We used VASP 6.6.1 with r2SCAN to calculate the ionisation energy, minimum direct gap and electron affinity of 13 films with (0001) faces. The table shows the values. Structural relaxation had been done with PBE before these calculations.

```
crystal       crystal structure                    film  ionisation energy (eV)  minimum direct gap (eV)  electron affinity (eV)
SiO2(0001)                    –   7 Å, O at the surface                   8.794                     4.14                    4.68
GeO2(0001)               P3_121                   5.8 Å                   8.575                     2.52                    6.07
Si2SO3(0001)                  –   7 Å, S at the surface                   7.451                     3.30                    4.15
Lu2O3(0001)               P-3m1                   5.8 Å                   6.967                     4.54                    2.70
Al2O3(0001)                R-3c                   8.8 Å                   6.888                     5.52                    1.40
In2O3(0001)                R-3c                   9.8 Å                   6.697                     1.80                    4.90
Ge3N4(0001)                   –   8 Å, N at the surface                   6.185                     1.03                    5.15
Sn3N4(0001)              P6_3/m                   8.7 Å                   5.874                     0.15                    5.73
Rh2O3(0001)                R-3c                   9.3 Å                   5.167                     0.69                    4.48
Li3Sb(0001)            P6_3/mmc                  16.7 Å                   3.237                     2.02                    2.17
Li3Bi(0001)                   –  8 Å, Li at the surface                   3.164                     1.33                    1.85
Li2AgP(0001)           P6_3/mmc                   7.7 Å                   2.103                     0.48                    1.81
K3P(0001)              P6_3/mmc                  15.2 Å                   2.060                     0.61                    1.55
```

Of all entries, Al2O3(0001) has the largest minimum direct gap (5.52 eV). Sn3N4(0001) has the smallest (0.15 eV). There is a tendency for the minimum direct gap to increase with the ionisation energy. The tendency does not hold for GeO2(0001) and Al2O3(0001). Although the ionisation energy of GeO2(0001) is higher (8.575 eV against 6.888 eV), its minimum direct gap is smaller (2.52 eV against 5.52 eV). The 7 crystals that contain oxygen have a mean minimum direct gap of 3.22 eV. The others have a mean of 0.94 eV.